### Density of states near the Fermi level and volume per atom of crystals that contain oxygen

The table below gives the density of states near the Fermi level and volume per atom of 14 crystals that contain oxygen, calculated with PBEsol in VASP 6.6.1.

| crystal | DOS within 0.2 eV of the Fermi level (states/eV per atom) | volume per atom (Å³) |
|---|---|---|
| V2GeO (Cmmm) | 0.7 | 12.20 |
| Mg2Cu3O5 (R3m) | 0.7 | 11.39 |
| Ba2Ni2S2OF2 (I4/mmm) | 0.6 | 16.33 |
| Na2PbO2 (I4/mmm) | 0.3 | 15.93 |
| MgHg3O4 (Cmmm) | 0.1 | 13.31 |
| Gd2AsO2 (I4/mmm) | 0.2 | 18.22 |
| V2SO2 (I4_1md) | 0.8 | 14.09 |
| VAu3O4 (I-42m) | 0.4 | 14.94 |
| TaSO (Cmmm) | 0.5 | 15.13 |
| In2CO (R-3m) | 0.2 | 13.46 |
| LaScRuBiO6 (R3) | 0.4 | 12.56 |
| NaGaSO (P3m1) | 0.3 | 16.91 |
| Mg2Cu2CO (R3m) | 0.2 | 11.78 |
| BaSrMo2O6 (Fm-3m) | 0.3 | 12.70 |

Within this set, knowing the volume per atom of a crystal says little about its density of states near the Fermi level. Of the crystals listed, Gd2AsO2 has the largest volume per atom, at 18.22 Å³, and Mg2Cu3O5 the smallest volume per atom, at 11.39 Å³.

Some of the crystals considered exist only on paper, and calculations of this type give no indication of whether all of them can be made.